Mean nearest-neighbour distance, minimum optical phonon frequency, formation energy and maximum zone-centre phonon frequency without LO shift calculated for crystals of three elements

All values of mean nearest-neighbour distance, minimum optical phonon frequency, formation energy and maximum zone-centre phonon frequency without LO shift in this table come from PBE calculations performed with VASP on 6 crystals of three elements.

```
crystal,structure,mean nearest-neighbour distance (Å),min. optical phonon at Γ (cm⁻¹),formation energy (eV/atom),"max. phonon at Γ, no LO shift (cm⁻¹)"
HfSiC2,P-4m2,2.005,215.3,-0.0173,736
LaScO3,I4/mcm,2.162,-164.6,-3.4876,718
GaIn2P3,C222_1,2.459,64.8,-0.2848,338
SiGe2Sn,I-42d,2.503,63.9,0.0430,372
ZrHf3Se8,P-4m2,2.678,-53.8,-1.0346,228
NiAg2Sn,Heusler,2.824,91.5,0.1656,149
```

In most cases, a higher formation energy goes together with a higher minimum optical phonon frequency. Compared with HfSiC2, SiGe2Sn has a higher formation energy (0.0430 eV/atom vs. −0.0173 eV/atom) and still a lower minimum optical phonon frequency (63.9 cm⁻¹ vs. 215.3 cm⁻¹), contrary to the trend. Imaginary phonon frequencies appear in this table with a negative sign. Any such value means that the structure is unstable in this form.